Listed here are 8 crystals that contain tellurium with their volume per atom and density. The values come from calculations with PBEsol+D4, run in GPAW. The column of mean atomic masses is taken from the formulas and not from the calculations.

| crystal | volume per atom (Å³) | density (g/cm³) | mean atomic mass (u) |
|---|---|---|---|
| SiTe2 (CdI2 type) | 25.11 | 6.245 | 94 |
| PdTe (NiAs type) | 20.55 | 9.455 | 117 |
| MoTe2 (P6_3/mmc) | 23.17 | 8.389 | 117 |
| PbTe (rock salt) | 32.37 | 8.587 | 167 |
| InTe (rock salt) | 28.30 | 7.112 | 121 |
| SnTe (rock salt) | 29.98 | 6.821 | 123 |
| PbTe (CsCl type) | 28.84 | 9.638 | 167 |
| ZrSiTe (P4/nmm) | 20.72 | 6.596 | 82 |

A larger volume per atom goes, on the whole, with a higher mean atomic mass. SiTe2 runs against this tendency: its volume per atom of 25.11 Å³ is larger than that of PdTe (20.55 Å³), yet its mean atomic mass, 94 u, is lower than the 117 u of PdTe. Similar volume per atom does not imply similar mean atomic mass: PdTe (20.55 Å³, 117 u) and ZrSiTe (20.72 Å³, 82 u) show this. PbTe (rock salt) shows the largest volume per atom in the table (32.37 Å³), while PdTe shows the smallest (20.55 Å³).